Crystals of space group P6_3mc that contain carbon compared by density and lattice parameter a

For 9 crystals of space group P6_3mc that contain carbon, the table gives density and lattice parameter a. Everything in it was computed with PBE in CP2K 2026.2. The mean atomic mass is taken from the formula, not from any of the calculations.

| crystal | density (g/cm³) | mean atomic mass (u) | a (Å) |
|---|---|---|---|
| HfTaC2 | 11.0 | 95.87 | 3.611 |
| SnC | 6.5 | 65.36 | 3.618 |
| HfSiC2 | 7.3 | 57.65 | 3.356 |
| TiSiC2 | 3.5 | 24.99 | 3.231 |
| VSiC2 | 3.9 | 25.76 | 3.110 |
| SiPbC2 | 7.5 | 64.83 | 3.415 |
| NbGaC2 | 5.7 | 46.66 | 3.460 |
| WSiC2 | 8.4 | 58.99 | 3.099 |
| ScNbInC | 6.5 | 66.17 | 3.249 |

There is a general tendency for the density to be higher where the mean atomic mass is higher, with some exceptions. A case that breaks the pattern is ScNbInC. Its mean atomic mass is higher than that of WSiC2 (66.17 u vs. 58.99 u), and still its density is lower, 6.5 g/cm³ against 8.4 g/cm³ for WSiC2.

The explanation for ScNbInC being less dense than WSiC2, despite its heavier atoms, is space. Each atom in ScNbInC takes up 17.0 Å³, compared with 11.7 Å³ in WSiC2, and density is mean atomic mass over volume per atom. The density ranges from 3.5 g/cm³ for TiSiC2 up to 11.0 g/cm³ for HfTaC2.